We report here the densities of states near the Fermi level of 8 crystals of space group P3m1, as calculated at the revPBE level in FLEUR. Structural relaxation had been performed separately, using PBEsol, before the properties were calculated. The mean atomic mass is not a calculated quantity but follows directly from the chemical formula.

| crystal | DOS within 0.2 eV of the Fermi level (states/eV per atom) | mean atomic mass (u) |
|---|---|---|
| AlIn2As2N | 0.1 | 70.08 |
| Si2GeC | 0.2 | 35.20 |
| Cu2Ag2Au3Sn2 | 0.3 | 130.13 |
| Hf2MoCN2 | 0.4 | 82.16 |
| HfMoCN | 0.4 | 75.11 |
| HfCrCN | 0.4 | 64.13 |
| W4MoAs4C | 0.5 | 114.30 |
| Ti4MoAs4C | 0.9 | 59.91 |

The data show no consistent trend linking the density of states near the Fermi level to the mean atomic mass. Averaged over the 4 crystals that contain molybdenum, the density of states near the Fermi level is 0.6 states/eV per atom. For the other crystals the mean is 0.2 states/eV per atom.